## Band gap, volume per atom, formation energy and effective hole mass in crystals that contain aluminium

The table below lists 9 crystals that contain aluminium. For each crystal it gives the band gap, volume per atom, formation energy and effective hole mass. All values were calculated with PBE+D3(BJ) in CP2K.

```json
[
  {"crystal": "LiAlTe2 (R3m)", "band gap (eV)": 0.4, "volume per atom (Å³)": 28.439, "formation energy (eV/atom)": -0.6433, "hole mass (mₑ)": 0.4},
  {"crystal": "AlGa2As3 (C222_1)", "band gap (eV)": 0.9, "volume per atom (Å³)": 23.015, "formation energy (eV/atom)": -0.3506, "hole mass (mₑ)": 0.1},
  {"crystal": "Al4SbAs2P (Cm)", "band gap (eV)": 0.9, "volume per atom (Å³)": 23.604, "formation energy (eV/atom)": -0.3447, "hole mass (mₑ)": 0.2},
  {"crystal": "K2AlInTe4 (I-42m)", "band gap (eV)": 1.2, "volume per atom (Å³)": 32.356, "formation energy (eV/atom)": -0.7645, "hole mass (mₑ)": 0.6},
  {"crystal": "Al4As3P (I-42m)", "band gap (eV)": 1.4, "volume per atom (Å³)": 22.156, "formation energy (eV/atom)": -0.4788, "hole mass (mₑ)": 0.3},
  {"crystal": "Al2GaAsP2 (I-4m2)", "band gap (eV)": 1.6, "volume per atom (Å³)": 21.130, "formation energy (eV/atom)": -0.4957, "hole mass (mₑ)": 0.3},
  {"crystal": "Al2Ga3InN6 (Cm)", "band gap (eV)": 1.8, "volume per atom (Å³)": 11.888, "formation energy (eV/atom)": -0.7663, "hole mass (mₑ)": 0.6},
  {"crystal": "GaAlN2 (R3m)", "band gap (eV)": 2.7, "volume per atom (Å³)": 11.041, "formation energy (eV/atom)": -1.0093, "hole mass (mₑ)": 0.5},
  {"crystal": "AlB7N8 (Imm2)", "band gap (eV)": 2.8, "volume per atom (Å³)": 9.474, "formation energy (eV/atom)": -1.0043, "hole mass (mₑ)": 1.3}
]
```

Which crystal has the largest volume per atom? The answer is K2AlInTe4, with 32.356 Å³. The smallest volume per atom is found for AlB7N8, with 9.474 Å³. The volume per atom and the band gap tend to move in opposite directions. Where the volume per atom is larger, the band gap is usually smaller. A few crystals may not follow this. Here is one exception. The volume per atom of K2AlInTe4 is 32.356 Å³, and that of AlGa2As3 is 23.015 Å³. So K2AlInTe4 has the larger volume per atom. But the band gap of K2AlInTe4 is larger: 1.2 eV, compared with 0.9 eV for AlGa2As3.